## Calculated formation energy, minimum direct gap and effective electron mass of crystals that contain cadmium

Here we collect 11 crystals that contain cadmium. For each one the table gives the formation energy, minimum direct gap and effective electron mass, calculated with LDA using the unnamed plane-wave code. Keep in mind that not every crystal listed here has necessarily been made. Some are known only from calculations, and these calculations cannot show whether they can be made.

```
crystal,structure,formation energy (eV/atom),minimum direct gap (eV),electron mass (mₑ)
Zn3BeCd4S8,Pm,-0.7850,1.481,0.17
Cs2CdPbBr6,Pmm2,-1.5035,1.800,0.31
MgCdO2,I-42d,-2.0368,1.196,0.23
Mg3Cd5Te6Se2,R3m,-0.5920,0.528,0.12
YInCdO4,R3m,-2.2418,1.069,0.20
Zn3BeCd4Te8,Pm,-0.3387,0.937,0.09
MgZn3Cd2Se6,P31m,-0.6950,0.995,0.09
Be5CdO6,Cm,-2.6234,2.551,0.59
Zn3BeCd4Se8,Pm,-0.5820,0.811,0.09
HfCd2SnO6,C2/m,-2.2297,1.990,0.26
Be2Cd2HgTe5,R3m,-0.2274,0.496,0.07
```

If you compare pairs of crystals, the one with the larger minimum direct gap mostly also has the larger effective electron mass. The tendency does not hold for Zn3BeCd4Te8 and Mg3Cd5Te6Se2. The minimum direct gap of Zn3BeCd4Te8 is 0.937 eV and that of Mg3Cd5Te6Se2 is 0.528 eV, but the effective electron mass of Zn3BeCd4Te8 (0.09 mₑ) is smaller than that of Mg3Cd5Te6Se2 (0.12 mₑ).